## Table of ionisation energy and band gap for sheets that contain bromine

Using Quantum ESPRESSO with PBE+D3(BJ), we calculated the ionisation energy and band gap of 15 sheets that contain bromine. Here are the numbers.

| crystal | form | ionisation energy (eV) | band gap (eV) |
|---|---|---|---|
| GaCuBr4 | single layer | 5.1 | 0.441 |
| AuBr | single layer | 5.4 | 1.908 |
| In2PBr | single layer | 5.5 | 0.296 |
| Sb2S2IBr | 2 layers | 5.6 | 1.666 |
| Mg2SnBr6 | single layer | 6.3 | 2.895 |
| SbBr3 | 4 layers | 6.5 | 2.254 |
| CdHgBr4 | single layer | 7.0 | 2.178 |
| AlBr3 | single layer | 7.0 | 3.991 |
| ZnCdBr4 | single layer | 7.1 | 3.341 |
| ZnSnBr6 | 2 layers | 7.1 | 1.881 |
| CdBr2 | 3 layers | 7.2 | 2.964 |
| Mg2Br3Cl | 2 layers | 7.3 | 4.766 |
| Cd3HgBr3Cl5 | single layer | 7.4 | 2.661 |
| Mg2BrCl3 | 2 layers | 7.8 | 5.453 |
| LiBrO4 | single layer | 8.3 | 3.203 |

Broadly speaking, the crystals whose band gap is larger are also the ones whose ionisation energy is higher. For AlBr3 against Cd3HgBr3Cl5 it works the other way: the larger band gap belongs to AlBr3 (3.991 eV against 2.661 eV), but the ionisation energy of AlBr3 is lower (7.0 eV against 7.4 eV).